## Comparing band gaps in crystals that contain calcium

The table below collects the band gaps for 8 crystals that contain calcium, computed with HSE06@PBE in GPAW 26.7.0. Just so it's clear where the structures come from, they had been relaxed with PBEsol beforehand, not with the method used for these values. The mean atomic mass column isn't a calculated result, since it simply follows from the formula.

| crystal | mean atomic mass (u) | band gap (eV) |
|---|---|---|
| Ca2HfGeO6 (Fm-3m) | 42.73 | 6.317 |
| CaHfAl2O6 (R32) | 36.85 | 5.787 |
| Ca2LaNbO6 (Fm-3m) | 40.80 | 4.569 |
| Ca3CdO4 (Cmmm) | 37.08 | 4.232 |
| Ca2TeSe (R3m) | 71.68 | 3.287 |
| CaZn2SeS2 (Imm2) | 52.32 | 2.881 |
| Ca2AsCl (P3m1) | 47.63 | 2.352 |
| RbCaInP2 (P-4m2) | 60.46 | 1.555 |

Broadly, crystals with a higher mean atomic mass have a smaller band gap, though not every pair follows this. Take Ca2HfGeO6 and Ca3CdO4, though. The mean atomic mass of Ca2HfGeO6 is higher, 42.73 u to 37.08 u, but its band gap, at 6.317 eV, is larger than the 4.232 eV of Ca3CdO4. Nothing in the table has a band gap above that of Ca2HfGeO6, 6.317 eV, or below that of RbCaInP2, 1.555 eV. The 4 crystals that contain oxygen have a mean band gap of 5.226 eV, and the rest a mean of 2.519 eV.

Calculations like these do not tell us whether every one of these crystals can actually be made, and some exist only on paper.